The following table contains the Poisson's ratio, volume per atom, shear modulus and Debye temperature of 13 crystals that contain zirconium. All values are calculated, using PET-OMat-S in UPET 0.3.1.

| crystal | structure | Poisson's ratio | volume per atom (Å³) | shear modulus (GPa) | elastic Debye temperature (K) |
|---|---|---|---|---|---|
| Zr3Hf3AlSn | R3 | 0.30 | 21.506 | 44.73 | 264 |
| ZrMnCrOs | I-4m2 | 0.36 | 14.827 | 53.53 | 303 |
| ZrHfNi6 | P-6m2 | 0.32 | 12.953 | 73.88 | 386 |
| ZrHf2Sn3N8 | C2/m | 0.27 | 13.597 | 94.93 | 478 |
| ZrHf2MoO8 | Pmm2 | 0.28 | 11.044 | 88.68 | 484 |
| ZrCo6Si2Ge4 | P-6m2 | 0.26 | 12.851 | 101.18 | 507 |
| ZrHf2VN4 | Cmmm | 0.28 | 11.168 | 130.76 | 528 |
| ZrNb3Si4 | Pm | 0.25 | 16.066 | 101.94 | 530 |
| Zr3TaN4 | R-3m | 0.30 | 11.755 | 120.94 | 535 |
| ZrV2C | Cmcm | 0.26 | 12.941 | 107.39 | 570 |
| ZrTiAl6 | I4mm | 0.20 | 16.625 | 75.01 | 576 |
| Zr3CrMo4N8 | P3m1 | 0.27 | 10.789 | 142.43 | 637 |
| Zr2Ti2VN5 | Imm2 | 0.30 | 10.592 | 113.49 | 645 |

- Zr3CrMo4N8 shows the highest shear modulus, 142.43 GPa, whereas Zr3Hf3AlSn shows the lowest, 44.73 GPa.
- In most cases, a crystal with a higher shear modulus also has a higher Debye temperature.
- The tendency does not hold for ZrHf2VN4 and ZrTiAl6. Although the shear modulus of ZrHf2VN4 is higher (130.76 GPa, compared with 75.01 GPa), its Debye temperature of 528 K is lower than the 576 K of ZrTiAl6.
- For the 5 entries that contain nitrogen, the shear modulus averages 120.51 GPa. The remaining entries average 80.79 GPa.